**Computed elastic constant C13 and minimum optical phonon frequency for crystals of space group P3m1 that contain phosphorus**

We calculated the elastic constant C13 and minimum optical phonon frequency of 17 crystals of space group P3m1 that contain phosphorus with GFN1-xTB, using tblite, and collected the results in this table.

| crystal | C13 (GPa) | min. optical phonon at Γ (cm⁻¹) |
|---|---|---|
| Al2Ga6As7P | 24.50 | 25 |
| Al2Ga4As5P | 29.69 | 31 |
| GaAlP2 | 32.68 | 83 |
| Al4Ga2As5P | 33.13 | 33 |
| Al2InAsP4 | 33.27 | 56 |
| Al2GaP3 | 34.67 | 74 |
| Al3Ga3SbP5 | 36.15 | 27 |
| Al4As3P | 36.49 | 40 |
| AlGa2P3 | 37.26 | 67 |
| AlInP2 | 39.65 | 54 |
| Al5InP6 | 40.59 | 40 |
| AlIn5As2P4 | 41.26 | 23 |
| In3As2P | 41.90 | 19 |
| Ga3In3AsP5 | 42.88 | 22 |
| Al3BAs2P2 | 43.30 | 50 |
| GaIn2P3 | 45.59 | 43 |
| B3P2N | 88.45 | 125 |

B3P2N comes out on top for minimum optical phonon frequency with 125 cm⁻¹, while In3As2P sits at the bottom with 19 cm⁻¹. For this set, the elastic constant C13 and the minimum optical phonon frequency look largely unrelated.

The 9 crystals that contain arsenic have a mean minimum optical phonon frequency of 33 cm⁻¹, the others one of 64 cm⁻¹. The elastic constant C13 hardly tells GaAlP2 and Al4Ga2As5P apart (32.68 GPa against 33.13 GPa). The minimum optical phonon frequency does, with 83 cm⁻¹ against 33 cm⁻¹.